## Comparing net spin moments per atom across crystals that contain nickel

For 7 crystals that contain nickel, we worked out the net spin moments per atom. The method was PBEsol, and the program was VASP 6.6.1. The table shows the values. The crystal structures were relaxed with PBE before these calculations. Unlike the other columns, the mean atomic mass is not calculated. It is taken from the formula.

| crystal | structure | mean atomic mass (u) | net moment per atom (μB) |
|---|---|---|---|
| Co3Ni5B4 | Amm2 | 42.8 | 0.15 |
| Fe2NiB3 | Cmcm | 33.8 | 0.22 |
| CoNi2Cu3Rh2 | Fmm2 | 71.6 | 0.46 |
| HfFeCo3Ni3 | P4mm | 73.4 | 0.97 |
| Fe4NiPd3Pt4 | P1 | 115.1 | 1.25 |
| FeCoNiPd | Pmm2 | 70.0 | 1.36 |
| Fe4Ni3Pt | Cmmm | 74.3 | 1.62 |

Of all the crystals, Fe4Ni3Pt has the largest net spin moment per atom (1.62 μB). Co3Ni5B4 has the smallest net spin moment per atom (0.15 μB). The mean atomic mass and the net spin moment per atom tend to rise together. A crystal with a higher mean atomic mass usually has a larger net spin moment per atom too. HfFeCo3Ni3 does not fit the trend when compared with FeCoNiPd. It has the higher mean atomic mass of the two (73.4 u and 70.0 u). However, its net spin moment per atom is smaller (0.97 μB and 1.36 μB). Compare HfFeCo3Ni3 and Fe4Ni3Pt. Their mean atomic mass is nearly equal, at 73.4 u and 74.3 u. Their net spin moment per atom differs clearly, at 0.97 μB and 1.62 μB.